**Band gaps of crystals of space group P-43m that contain selenium**

For 10 crystals of space group P-43m that contain selenium we calculated the band gaps with PBEsol, using Elk, and collected the results in the table below. The column with the mean atomic mass was not calculated. It is simply worked out from the chemical formula.

```
crystal    mean atomic mass (u)  band gap (eV)
MgCd3Se4                   84.7          0.982
ZnCd3Se4                   89.8          0.627
Zn3BeSe4                   65.1          1.863
Be4SeS3                    26.4          2.438
Be4Se3S                    38.1          2.394
Cd4SeS3                    78.1          0.831
VCu3Se4                    69.7          0.828
ZnBe3Se4                   51.0          2.561
Cd4Se3S                    89.8          0.570
Mg3Ag2Se4                  67.2          0.700
```

As a rule, the band gap is smaller where the mean atomic mass is higher. This is a tendency, not a strict law. MgCd3Se4 and Mg3Ag2Se4 are an example where the tendency fails: the mean atomic mass of MgCd3Se4 is higher (84.7 u against 67.2 u), and still its band gap, 0.982 eV, is larger than the 0.700 eV found for Mg3Ag2Se4. The band gap ranges from 0.570 eV for Cd4Se3S to 2.561 eV for ZnBe3Se4. Keep in mind that PBEsol usually gives band gaps below the measured ones.